We used GPAW with r2SCAN+D3(BJ) to calculate the band gap and mean nearest-neighbour distance of 12 crystals of four elements. The table shows the values. The mean atomic mass needs no calculation. It follows from the formula.

```
crystal      structure  mean atomic mass (u)  band gap (eV)  mean nearest-neighbour distance (Å)
YNbTe2Se2        P-6m2                 99.16           0.00                                2.815
ZrHfTe2Se2       P-3m1                113.81           0.00                                2.783
CdAu2SiTe4       I-42m                130.60           0.00                                2.625
ZnCd2Te2S         P3m1                 96.24           0.35                                2.616
TaPtTe2Se2          Pm                131.53           0.00                                2.581
SiSnSe3S          P3m1                 69.29           0.68                                2.548
LiBiSCl2          Cmcm                 63.78           2.72                                2.543
Na3LiBr2Cl2       Cmm2                 38.33           4.97                                2.534
GaInSbP           P3m1                 84.32           0.39                                2.485
ZnHgSeS           P3m1                 94.25           0.74                                2.408
Na6B2Se5S           P1                 41.89           2.45                                2.337
NbCuSe2O7         Cmcm                 38.76           0.31                                1.797
```

At 2.815 Å, the mean nearest-neighbour distance of YNbTe2Se2 is the largest in the set. The mean nearest-neighbour distance of NbCuSe2O7 is the smallest, at 1.797 Å. Where the mean atomic mass is higher, the mean nearest-neighbour distance is usually larger too. Compare TaPtTe2Se2 and YNbTe2Se2. The mean atomic mass is 131.53 u for TaPtTe2Se2 and 99.16 u for YNbTe2Se2. The mean nearest-neighbour distance of TaPtTe2Se2, 2.581 Å, is nevertheless smaller than that of YNbTe2Se2, 2.815 Å. Although Na3LiBr2Cl2 and NbCuSe2O7 have similar mean atomic masses, 38.33 u and 38.76 u, their mean nearest-neighbour distances of 2.534 Å and 1.797 Å are clearly different.

Whether every crystal here can be made is not shown by calculations of this kind. Some of them exist only on paper.